Effective electron mass and band gap of crystals of four elements

We calculated the effective electron mass and band gap of 11 crystals of four elements with PBE+D3(BJ), using Quantum ESPRESSO, and collected the results in the table. The structures themselves were relaxed with PBEsol, not with the method used for the values.

<table>
<tr><th>crystal</th><th>electron mass (mₑ)</th><th>band gap (eV)</th></tr>
<tr><td>AlGaSbAs (R3m)</td><td>0.083</td><td>0.4</td></tr>
<tr><td>AlInCdO4 (R3m)</td><td>0.229</td><td>1.1</td></tr>
<tr><td>MgZnCdO3 (P3m1)</td><td>0.208</td><td>1.1</td></tr>
<tr><td>NaBiSeS (R3m)</td><td>0.202</td><td>1.3</td></tr>
<tr><td>Rb3KNa4Te4 (P-43m)</td><td>0.262</td><td>2.0</td></tr>
<tr><td>RbK3Na4Te4 (P-43m)</td><td>0.260</td><td>2.1</td></tr>
<tr><td>AlGaIn2O6 (R3)</td><td>0.237</td><td>2.2</td></tr>
<tr><td>In2SiGeO7 (Cm)</td><td>0.303</td><td>2.6</td></tr>
<tr><td>KLaSi2O6 (Pmn2_1)</td><td>0.557</td><td>2.9</td></tr>
<tr><td>Cs2LiGaCl6 (R-3m)</td><td>0.806</td><td>3.2</td></tr>
<tr><td>MgZnAl4O8 (F-43m)</td><td>0.365</td><td>4.5</td></tr>
</table>

- MgZnAl4O8 has the largest band gap, 4.5 eV, and AlGaSbAs the smallest, 0.4 eV.
- There is a clear tendency in the table. Crystals whose effective electron mass is larger usually have a band gap that is larger.
- AlGaIn2O6 and Rb3KNa4Te4 break the rule: Rb3KNa4Te4 has a larger effective electron mass (0.262 mₑ against 0.237 mₑ) and still a smaller band gap (2.0 eV against 2.2 eV).

Not all of these crystals may be possible to make, and calculations of this kind cannot decide that. Some exist only on paper.